**Computed band gaps for crystals of space group F-43m**

For 9 crystals of space group F-43m, the table gives band gaps as calculated with r2SCAN0 in VASP. The crystal structures were relaxed beforehand with another method, PBEsol. Unlike the other columns, the mean atomic mass comes from the formula, not from the calculations.

```
crystal,band gap (eV),mean atomic mass (u)
MgCr4CdSe8,2.19,69.7
BaSrZrTiO6,5.05,46.0
BaSrScTaO6,5.83,54.7
SnSiO4,6.07,35.1
TiCO4,6.26,20.6
CsKB6H6,6.51,17.4
ZrTiO4,6.79,33.8
TiSnO4,6.88,38.4
TiGeO4,7.33,30.7
```

With 7.33 eV, TiGeO4 has the largest band gap in the table, while MgCr4CdSe8 has the smallest, 2.19 eV. Crystals with a larger band gap mostly have a lower mean atomic mass, though not without exceptions.

Against the trend, the mean atomic mass of TiSnO4 (38.4 u) is higher than that of TiCO4 (20.6 u), even though the band gap of TiSnO4 is larger, 6.88 eV against 6.26 eV. On average, the band gap is 6.46 eV for the 5 crystals that contain titanium and 5.15 eV for the others.